Here you will find calculated values of the surface energy, work function and density of states near the Fermi level for 16 films that contain copper. The calculations were done with PBEsol in VASP 6.6.1.

```
crystal,crystal structure,film,surface energy (J/m²),work function (eV),DOS within 0.2 eV of the Fermi level (states/eV per atom)
NiCu(11-20),R-3m,8.6 Å,2.382,4.621,1.1
ZrTaCu(100),I4mm,4.3 Å,2.274,3.946,1.3
NbCu(11-20),NiAs type,6.0 Å,2.158,4.002,1.1
HfTiCuRu(110),P4mm,8.8 Å,2.039,4.234,0.9
CoCuSi2(010),Pmc2_1,5.6 Å,1.856,4.146,0.6
NiCuSi(110),half-Heusler,3.8 Å,1.575,4.601,0.7
Mn2CuSn(100),Ama2,8.6 Å,1.417,4.460,0.8
Cu3Sn(0001),P6_3/mmc,6.4 Å,1.149,4.636,0.4
Al4Cu(001),I4/m,5.9 Å,1.116,4.508,0.6
Cu2Sb(100),P4/nmm,7.9 Å,1.004,4.760,0.4
BaCu4As2(10-10),R-3m,6.0 Å,0.906,3.347,0.3
Sc2CuGeN4(11-20),P-6m2,8.5 Å,0.869,3.982,0.1
MgCuBi(110),half-Heusler,11.2 Å,0.722,4.106,0.2
InCuO2(11-20),P3m1,8.6 Å,0.602,4.745,0.6
SrMgCuSb2(11-20),P3m1,4.4 Å,0.557,4.029,0.5
ZnCuTe2(11-20),P3m1,4.1 Å,0.371,5.283,0.5
```

The highest density of states near the Fermi level in the table belongs to ZrTaCu(100), at 1.3 states/eV per atom. The lowest belongs to Sc2CuGeN4(11-20), at 0.1 states/eV per atom. The surface energy and the density of states near the Fermi level tend to go together in this table: a higher surface energy usually comes with a higher density of states near the Fermi level. Not every pair follows the trend. Cu3Sn(0001), whose surface energy is higher than that of InCuO2(11-20) (1.149 J/m² versus 0.602 J/m²), has a density of states near the Fermi level of 0.4 states/eV per atom, which is lower than the 0.6 states/eV per atom found for InCuO2(11-20).